This entry covers 20 crystals that contain cobalt. Their maximum atomic spin moment and maximum atomic orbital moment come from PBEsol+SOC calculations run in VASP. Each crystal structure had first been relaxed with r2SCAN, and these calculations build on that. Keep in mind that the mean atomic mass comes straight from the formula, not from the calculations.

| crystal | max. spin moment of an atom (μB) | mean atomic mass (u) | max. orbital moment of an atom (μB) |
|---|---|---|---|
| Ga2CoIr (P4/mmm) | 0.41 | 97.6 | 0.015 |
| HfCo (CsCl type) | 0.81 | 118.7 | 0.056 |
| NbCo4Mo (C2/m) | 0.84 | 70.8 | 0.057 |
| CoPtBr6 (R-3) | 2.25 | 91.7 | 0.141 |
| CoPt7 (Fm-3m) | 2.04 | 178.1 | 0.048 |
| Fe7Co (Fm-3m) | 2.58 | 56.2 | 0.114 |
| GaFeCo2 (Heusler) | 2.73 | 60.9 | 0.052 |
| VCo2SiGe (Cmcm) | 0.79 | 53.9 | 0.004 |
| HfVCo2 (P4/mmm) | 1.12 | 86.8 | 0.053 |
| TiNbCo4 (F-43m) | 0.40 | 62.8 | 0.025 |
| Mn2AlCo (F-43m) | 3.05 | 48.9 | 0.059 |
| CoPtH6 (R-3) | 0.84 | 32.5 | 0.025 |
| CoPtCl6 (R-3) | 2.37 | 58.3 | 0.110 |
| Co3InN (Pm-3m) | 0.89 | 61.1 | 0.043 |
| FeCo2Ge (Heusler) | 2.80 | 61.6 | 0.071 |
| HfV3Co4 (Im-3m) | 1.08 | 70.9 | 0.046 |
| Co8BC3 (C2/m) | 0.37 | 43.2 | 0.019 |
| AlGaFe2Co4 (P4/nmm) | 2.74 | 55.5 | 0.052 |
| In2Co6CN (Fm-3m) | 0.78 | 60.9 | 0.041 |
| AlFeCo2 (Heusler) | 2.70 | 50.2 | 0.051 |

- Crystals with a larger maximum atomic spin moment mostly have a larger maximum atomic orbital moment as well.
- CoPt7 and HfCo go against this: CoPt7 has a maximum atomic spin moment of 2.04 μB and HfCo one of 0.81 μB, but the maximum atomic orbital moment is 0.048 μB for CoPt7 and 0.056 μB for HfCo, so that of CoPt7 is smaller.
- Likewise, AlGaFe2Co4 does not follow the pattern relative to CoPtBr6. Its maximum atomic spin moment is larger (2.74 μB, compared with 2.25 μB for CoPtBr6), and yet its maximum atomic orbital moment of 0.052 μB is smaller than the value of 0.141 μB for CoPtBr6.